### Crystals that contain antimony: volume per atom and effective electron mass

We look at 13 crystals that contain antimony. The table gives their volume per atom and effective electron mass. The values were calculated in the unnamed code with r2SCAN.

| crystal | structure | volume per atom (Å³) | electron mass (mₑ) |
|---|---|---|---|
| AlIn6Sb7 | R3 | 34.3 | 0.020 |
| AlGaInSb3 | Cm | 31.0 | 0.046 |
| GaAlSb2 | P3m1 | 29.1 | 0.100 |
| AlInSbAs | P3m1 | 28.9 | 0.055 |
| In4SbP3 | P-43m | 27.9 | 0.038 |
| In6SbAsP4 | C222 | 27.6 | 0.041 |
| ZnSiSb2 | I-42d | 27.5 | 0.162 |
| ZnSnSbP | Cc | 26.7 | 0.048 |
| Zn2Si2SbAs3 | C2 | 22.9 | 0.133 |
| Ga6SbAsP4 | C222 | 21.9 | 0.136 |
| LiYRhSb | F-43m | 18.1 | 0.371 |
| LiLuRhSb | F-43m | 17.4 | 0.325 |
| Li9Sb2As | Immm | 16.5 | 0.365 |

Of all the crystals, LiYRhSb has the largest effective electron mass. It is 0.371 mₑ. At the other end stands AlIn6Sb7, with 0.020 mₑ. Crystals with a larger volume per atom mostly have a smaller effective electron mass. Compare GaAlSb2 and In6SbAsP4. The volume per atom is larger for GaAlSb2, 29.1 Å³ against 27.6 Å³. Still, the effective electron mass of GaAlSb2 is larger, 0.100 mₑ against 0.041 mₑ. Likewise, AlGaInSb3 does not follow the trend when set beside In4SbP3. It has a larger volume per atom (31.0 Å³ against 27.9 Å³). Yet its effective electron mass is larger (0.046 mₑ against 0.038 mₑ). Split the table in two. The 3 crystals that contain lithium have a mean effective electron mass of 0.354 mₑ. The rest have 0.078 mₑ.